We report the mean nearest-neighbour distance and density of 7 crystals of four elements. The values were obtained from optB86b-vdW calculations in VASP 6.6.1. The mean atomic mass follows from the formula alone and does not come from the calculations.

| crystal | mean nearest-neighbour distance (Å) | density (g/cm³) | mean atomic mass (u) |
|---|---|---|---|
| Hf2Sn2PI (P4mm) | 2.868 | 9.302 | 125.38 |
| Hf2Ge2PI (P4mm) | 2.741 | 9.152 | 110.02 |
| Hf2Si2PI (P4mm) | 2.678 | 8.170 | 95.17 |
| NiPtSiGe (Pmn2_1) | 2.385 | 10.117 | 88.62 |
| ZrHfCN (P2/m) | 2.299 | 10.039 | 73.93 |
| MgZr2BrN3 (P4/mmm) | 2.248 | 5.443 | 46.95 |
| NaSeCN (R3m) | 1.687 | 2.497 | 31.99 |

Of all crystals listed, Hf2Sn2PI has the largest mean nearest-neighbour distance (2.868 Å), while NaSeCN has the smallest mean nearest-neighbour distance (1.687 Å). The order by mean atomic mass matches the order by mean nearest-neighbour distance without exception.